**A comparison of maximum atomic spin moment and mean nearest-neighbour distance in films with (11-20) faces**

Listed below are the maximum atomic spin moment and mean nearest-neighbour distance of 6 films with (11-20) faces, as obtained from calculations at the PBEsol level with the unnamed plane-wave code.

```
crystal           crystal structure   film  max. spin moment of an atom (μB)  mean nearest-neighbour distance (Å)
Na2MnN2(11-20)                P-3m1  8.9 Å                             2.286                               2.0042
MnFeSeS(11-20)                  R3m  5.2 Å                             3.341                               2.2503
Co2Ni2Pt(11-20)                 R3m  7.7 Å                             1.953                               2.3778
FeNiCu(11-20)                  P3m1  6.2 Å                             2.869                               2.3952
Mn2TeSe(11-20)                  R3m  8.5 Å                             4.187                               2.5198
EuAl2GaAs(11-20)               P3m1  6.3 Å                             6.759                               2.6388
```

In the majority of cases, the crystals of larger maximum atomic spin moment are also those of larger mean nearest-neighbour distance. Na2MnN2(11-20) and Co2Ni2Pt(11-20) go against this tendency. Na2MnN2(11-20) has the larger maximum atomic spin moment of the two (2.286 μB against 1.953 μB). Yet its mean nearest-neighbour distance is smaller: 2.0042 Å against 2.3778 Å. The mean nearest-neighbour distance ranges from 2.0042 Å for Na2MnN2(11-20) to 2.6388 Å for EuAl2GaAs(11-20).